### Computed mean nearest-neighbour distance and density of crystals that contain nitrogen

The table lists the mean nearest-neighbour distance and density of 15 crystals that contain nitrogen, calculated at the PBEsol level with the unnamed code. The mean atomic mass is not a computed quantity but follows directly from the chemical formula.

```
crystal	structure	mean nearest-neighbour distance (Å)	density (g/cm³)	mean atomic mass (u)
AgC2N3	Cmcm	1.327	3.29	29.0
YAlBN3	P3m1	1.787	4.20	28.1
V3Al3N8	Pm	1.802	3.50	24.7
TaSiN2	P3m1	1.834	9.06	59.3
V3In3N8	P-6	1.843	4.91	43.5
Na3V6N11	P4bm	1.907	3.18	26.4
Al3Ga5N8	I-4m2	1.910	5.09	33.9
TaAlN2	P3m1	1.940	8.32	59.0
Ga3InN4	P6_3mc	1.974	6.41	47.5
Cr3RuCN3	P3m1	1.985	7.72	38.9
La3Si2N3O4	I-4m2	2.090	6.88	48.2
YGa2Sb2N5	I-4m2	2.103	5.95	54.2
HfTaNbN3	I4mm	2.173	12.64	82.4
Al3Sb2N	P3m1	2.272	4.18	56.4
HoYN2	P4/mmm	2.414	8.30	70.5
```

With some exceptions, the crystals with a higher density also show a higher mean atomic mass. One departure from the trend concerns Cr3RuCN3 and Al3Sb2N: the density of Cr3RuCN3 is higher (7.72 g/cm³ versus 4.18 g/cm³), yet its mean atomic mass (38.9 u) is lower than that of Al3Sb2N (56.4 u). For Al3Sb2N the volume per atom is 22.39 Å³, whereas for Cr3RuCN3 it is 8.36 Å³. This difference outweighs the heavier atoms of Al3Sb2N, which is consequently the less dense crystal. The mean density is 10.01 g/cm³ for the 3 crystals that contain tantalum and 5.30 g/cm³ for all others. Calculations of this sort leave open whether all the crystals can be produced, as some of them have not been realised beyond theory.